This table records the formation energy, volume per atom and density calculated for 14 crystals that contain palladium. Quantum ESPRESSO 7.5 was used with PBE throughout.

```
crystal	structure	formation energy (eV/atom)	volume per atom (Å³)	density (g/cm³)
Au2PdPt	P2/m	-0.018	16.6	17.377
AuPd3	Cu3Au type	-0.053	16.0	13.423
Pd2Pb	P6_3/mmc	-0.117	19.4	12.008
PdBi	Cmc2_1	-0.290	21.9	11.954
PdRu	P4/mmm	0.275	14.5	11.887
PdIrGe2	Pmc2_1	-0.409	16.2	11.345
InCoAgPd	P3m1	0.173	16.6	9.687
ZrPd12Si3Ge2	P-6	-0.622	15.3	9.638
Cd3Pd	Cu3Au type	-0.212	19.2	9.601
NiPdSiGe	Pmm2	-0.318	14.0	7.884
TiPdGe	P4/nmm	-0.434	16.2	7.737
SrPd2Ge2	I4/mmm	-0.701	20.4	7.253
Ti2ZnPd	P4mm	-0.418	15.7	7.081
Na4PdPtAs4	C2/m	-0.426	23.3	4.939
```

In most cases, a higher formation energy went with a higher density. One counterexample was PdRu, whose formation energy of 0.275 eV/atom was higher than that of AuPd3, at -0.053 eV/atom. Its density, 11.887 g/cm³, was nevertheless lower than the 13.423 g/cm³ found for AuPd3. Splitting the table into the 5 crystals that contain germanium and the rest gave mean formation energies of -0.497 eV/atom and -0.121 eV/atom. The highest formation energy in the table, 0.275 eV/atom, was found for PdRu. The lowest, -0.701 eV/atom, was found for SrPd2Ge2.